### Oxygen vacancies and their defect formation energy and maximum gap near the Fermi level

Here we look at 16 oxygen vacancies. For each one, PBEsol calculations in VASP gave the defect formation energy and maximum gap near the Fermi level shown in the table.

| crystal | crystal structure | defect | defect formation energy (eV) | max. gap near the Fermi level (eV) |
|---|---|---|---|---|
| SiO2 | P1 | O vacancy (site 6 of 8), cell of 23 atoms | 1.024 | 5.2 |
| Li2Si2O5 | Ccc2 | O vacancy (3-fold site), cell of 35 atoms | 5.721 | 4.9 |
| MgSO4 | Cmcm | O vacancy (3-fold site), cell of 35 atoms | 3.574 | 4.8 |
| K3TaO8 | I-42m | O vacancy (5-fold site), cell of 23 atoms | 0.066 | 3.1 |
| La2Ti2O7 | Cmc2_1 | O vacancy (site 1 of 7), cell of 43 atoms | 5.397 | 2.8 |
| Si2GeSnO8 | C2/m | O vacancy (next to 1 Ge, 1 Si and 1 Sn), cell of 35 atoms | 3.992 | 2.7 |
| TaNbAl2O8 | Cm | O vacancy (site 8 of 8), cell of 35 atoms | 6.504 | 2.7 |
| Si3PbO8 | C2 | O vacancy (site 4 of 4), cell of 23 atoms | 2.531 | 2.1 |
| HfZn2SnO6 | R3 | O vacancy (3-fold site), cell of 39 atoms | 4.384 | 2.1 |
| MgZnCdO3 | Cm | O vacancy (next to 2 Cd, 1 Mg and 1 Zn), cell of 35 atoms | 2.996 | 1.4 |
| AlInCu2O4 | R-3m | O vacancy (next to 1 Cu), cell of 31 atoms | 3.727 | 1.4 |
| InCuO2 | R-3m | O vacancy, cell of 27 atoms | 3.777 | 1.2 |
| Na3BiO4 | P2/c | O vacancy (4-fold site), cell of 31 atoms | 2.445 | 1.0 |
| CaZn5O6 | P3m1 | O vacancy (site 2 of 6), cell of 35 atoms | 3.939 | 0.9 |
| SrBi2O6 | P-31m | O vacancy, cell of 26 atoms | 1.819 | 0.8 |
| CaCdBi4O12 | Pm | O vacancy (site 6 of 8), cell of 35 atoms | 1.117 | 0.5 |

The maximum gap near the Fermi level ranges from 0.5 eV for the O vacancy in CaCdBi4O12 up to 5.2 eV for the O vacancy in SiO2. Knowing the defect formation energy of a crystal here tells you little about its maximum gap near the Fermi level. We treat the defects as neutral and take the pure elements as the source and sink of atoms for their energies.